## Properties of films that contain zirconium: work function and density of states near the Fermi level

The table lists the work function and density of states near the Fermi level of 9 films that contain zirconium, as calculated with PBEsol in GPAW 26.7.0.

```
crystal,crystal structure,film,work function (eV),DOS within 0.2 eV of the Fermi level (states/eV per atom)
Zr3Cd(111),–,"8 Å, Cd at the surface",4.074,1.51
Zr2Hf5B14(10-11),–,"15 Å, Zr at the surface",4.122,0.19
Zr2N(100),rutile,10.7 Å,3.355,0.91
MgZr6Ti(111),–,"10 Å, Ti at the surface",4.278,1.48
ZrGe(100),Pnma,14.0 Å,2.810,0.51
LuZrHf2(11-20),P-6m2,4.8 Å,3.297,1.52
ZrTiSi4(110),C2/m,7.0 Å,3.242,0.47
Zr3Ta(10-10),–,"11 Å, Ta at the surface",4.137,1.55
ZrTiC2(010),Pmmn,9.0 Å,4.238,0.16
```

- Within this set, the density of states near the Fermi level and the work function vary without a clear connection.
- At the top of the range in density of states near the Fermi level stands Zr3Ta(10-10) with 1.55 states/eV per atom. At the bottom stands ZrTiC2(010) with 0.16 states/eV per atom.
- For LuZrHf2(11-20) and Zr3Ta(10-10), the values of density of states near the Fermi level lie close together (1.52 states/eV per atom, 1.55 states/eV per atom), whereas those of work function do not (3.297 eV, 4.137 eV).